Elastic constant C12, Young's modulus and volume per atom of crystals of three elements

The following values of the elastic constant C12, Young's modulus and volume per atom refer to 10 crystals of three elements and were obtained from PET-OMAD-S+D3(BJ) calculations performed with UPET. Unlike the other columns, the mean atomic mass is obtained from the formula alone and not from the calculations.

```
crystal                    mean atomic mass (u)  C12 (GPa)  Young's modulus (GPa)  volume per atom (Å³)
InCuTe2 (I-42d)                          108.39         48                     48                28.636
Si4SnC5 (R3m)                             29.11        109                    350                11.197
AlGa2Sb3 (P3m1)                           88.62         36                     69                27.730
Zn3TeSe2 (P6_3mc)                         80.28         49                     67                23.416
AlGa2P3 (P3m1)                            43.23         56                    113                19.688
CaTiO3 (cubic perovskite)                 27.19         97                    281                11.104
AlGa2As3 (P3m1)                           65.20         46                     95                22.095
Ga3AlN4 (P3m1)                            36.52        138                    263                10.965
HfSiC2 (R3m)                              57.65        100                    145                12.786
ZrRhAs (half-Heusler)                     89.69        149                    173                17.813
```

Taken as a whole, the data suggest that a larger volume per atom is usually accompanied by a lower Young's modulus. One departure from this pattern concerns Si4SnC5 and Ga3AlN4. The volume per atom of Si4SnC5 is larger (11.197 Å³ against 10.965 Å³), while its Young's modulus is higher (350 GPa against 263 GPa). Of all entries, the Young's modulus is highest for Si4SnC5 and lowest for InCuTe2, the values being 350 GPa and 48 GPa respectively. In the series AlGa2P3 113 GPa, AlGa2As3 95 GPa, AlGa2Sb3 69 GPa, in which one element is replaced by the next member of its group, the Young's modulus decreases at every step.